## Crystals of space group Pm that contain boron: calculated Poisson's ratio, lattice parameter b and Young's modulus

The table below lists the Poisson's ratio, lattice parameter b and Young's modulus of 13 crystals of space group Pm that contain boron, calculated with MACE-MPA-0 in MACE.

```
crystal      Poisson's ratio  b (Å)  Young's modulus (GPa)
Fe3CoB4                 0.24   2.96                  392.8
NdFe3B4                 0.25   3.08                  212.8
AlGaB4N6                0.27   2.76                  380.1
AlGa2BP3N               0.28   3.50                  100.2
MnCo2NiB4               0.28   2.99                  317.5
Fe5CoNi2B8              0.28   2.97                  329.1
CrCo2NiB4               0.30   3.00                  315.6
Ga2B2SbAsN2             0.31   3.36                   98.0
FeCoNi2B4               0.31   3.01                  293.5
AlB3Sb2As2              0.32   3.67                   95.3
GaB2AsN4                0.33   2.84                  188.0
InBAsP                  0.36   3.60                   61.2
Co2NiPtB4               0.39   3.16                  190.1
```

By and large, Poisson's ratio decreases as Young's modulus increases across these crystals. Against the tendency, FeCoNi2B4 shows a higher Young's modulus than AlGa2BP3N (293.5 GPa vs. 100.2 GPa), while its Poisson's ratio is higher (0.31 vs. 0.28). Of all entries, Co2NiPtB4 has the highest Poisson's ratio at 0.39, while Fe3CoB4 has the lowest at 0.24.